Calculations with PBE+D4 in CP2K 2026.2 were carried out for 13 crystals of four elements. The table gives the resulting density, band gap and volume per atom. The column for mean atomic mass is computed from the formula of each crystal and is independent of the method used.

```
crystal	density (g/cm³)	band gap (eV)	mean atomic mass (u)	volume per atom (Å³)
CaCdAsI (Pmm2)	3.9	1.1	88.6	37.8
RbLaAl2As2 (Pm)	3.6	0.2	71.4	32.6
Ba2CaBiN (P4/mmm)	5.7	0.0	107.5	31.4
In4SbAsP2 (R3m)	5.2	0.0	89.7	28.8
CaCdAsCl (P-6m2)	3.8	0.0	65.7	28.6
CaCdPCl (P-6m2)	3.4	0.4	54.7	27.1
Cu2AuAsSe4 (P-42m)	6.5	0.0	89.4	22.9
Al3Ga4As6P (R3m)	4.4	0.8	60.0	22.5
NaAg2PS4 (P-42_1m)	3.7	1.3	49.7	22.5
NaAg2PS4 (I-4)	3.7	1.4	49.7	22.3
Al3Ga3SbN5 (Cm)	5.0	0.0	40.2	13.4
AlGaCu2O4 (Pc)	5.2	0.2	36.0	11.5
Li3Al2GaO6 (P31m)	3.2	1.4	20.0	10.3
```

There is a general tendency for the band gap to be smaller in crystals with a higher density. One departure from the trend concerns CaCdAsI and RbLaAl2As2. With a density of 3.9 g/cm³, CaCdAsI lies above RbLaAl2As2 at 3.6 g/cm³, but its band gap, 1.1 eV, is larger than that of RbLaAl2As2, 0.2 eV. Of the crystals in the table, Cu2AuAsSe4 has the highest density at 6.5 g/cm³, and Li3Al2GaO6 the lowest at 3.2 g/cm³. Whether all of these crystals can actually be prepared is not determined by the calculations, and several of them exist only on paper.